**Calculated ionisation energy, mean nearest-neighbour distance and band gap of films with (001) faces that contain nitrogen**

The table lists ionisation energy, mean nearest-neighbour distance and band gap for 10 films with (001) faces that contain nitrogen, calculated with PBE in Quantum ESPRESSO.

```
crystal       crystal structure    film  ionisation energy (eV)  mean nearest-neighbour distance (Å)  band gap (eV)
TaNO(001)                P2_1/c  10.3 Å                    6.93                                1.970          1.925
Nb3N5(001)                 Cmcm  15.5 Å                    4.75                                1.969          0.936
MgTiN2(001)                Pnma   3.6 Å                    4.66                                1.901          1.963
Sc5PN4(001)                I4/m   4.8 Å                    4.24                                2.162          0.554
Sc4InN5(001)               I4/m   4.5 Å                    3.90                                2.165          1.495
Sc2InN3(001)               Immm  14.5 Å                    3.73                                2.189          0.400
ScN(001)              rock salt   4.5 Å                    3.36                                2.132          0.523
Sc2AlN3(001)               Immm   9.2 Å                    3.34                                2.059          0.956
LuN(001)              rock salt  11.9 Å                    3.31                                2.301          0.284
YN(001)               rock salt   9.8 Å                    3.17                                2.351          0.280
```

By and large, the crystals with the larger mean nearest-neighbour distance are those with the lower ionisation energy. Sc4InN5(001) and Sc2AlN3(001) break the pattern. The mean nearest-neighbour distance of Sc4InN5(001) is larger (2.165 Å against 2.059 Å), but its ionisation energy is higher (3.90 eV against 3.34 eV). A further exception is TaNO(001) against MgTiN2(001): its mean nearest-neighbour distance is larger (1.970 Å against 1.901 Å), but its ionisation energy is higher (6.93 eV against 4.66 eV). TaNO(001) and Nb3N5(001) have nearly the same mean nearest-neighbour distance (1.970 Å and 1.969 Å) but clearly different ionisation energies (6.93 eV and 4.75 eV). The highest ionisation energy belongs to TaNO(001) (6.93 eV), the lowest to YN(001) (3.17 eV).